Density, formation energy and mean nearest-neighbour distance for a set of crystals of space group P3m1 that contain selenium

Calculations with vdW-DF-cx, performed in SIESTA, yield the density, formation energy and mean nearest-neighbour distance of the 10 crystals of space group P3m1 that contain selenium listed below. Mean atomic masses are included for reference. They are fixed by the formula and are not calculated quantities.

```
crystal	density (g/cm³)	formation energy (eV/atom)	mean atomic mass (u)	mean nearest-neighbour distance (Å)
Ca3SiSe	2.7	-0.934	45	2.964
FePb2TeSe2	7.9	-0.198	126	2.894
Hg6Se5S	7.6	-0.248	136	2.666
Cd6Se5S	5.4	-0.583	92	2.632
TaMoTeSe3	8.0	-0.597	107	2.612
ZnHgSe2	6.6	-0.397	106	2.563
MgCdSeS	4.0	-1.042	62	2.537
MgCd2SeS2	4.2	-0.908	65	2.528
Zn6Se5S	5.0	-0.632	68	2.443
Pt4Se3SO4	10.5	-0.396	93	2.268
```

Crystals with a higher formation energy tend to have a higher mean atomic mass as well. An exception is Pt4Se3SO4 compared with TaMoTeSe3. Although Pt4Se3SO4 has the higher formation energy, -0.396 eV/atom against -0.597 eV/atom, its mean atomic mass of 93 u is lower than the 107 u of TaMoTeSe3. The formation energy increases throughout the series Zn6Se5S -0.632 eV/atom, Cd6Se5S -0.583 eV/atom, Hg6Se5S -0.248 eV/atom, whose members differ only by one element descending its group. Of the crystals listed, 3 contain cadmium. Their mean formation energy is -0.844 eV/atom, while that of the others is -0.486 eV/atom.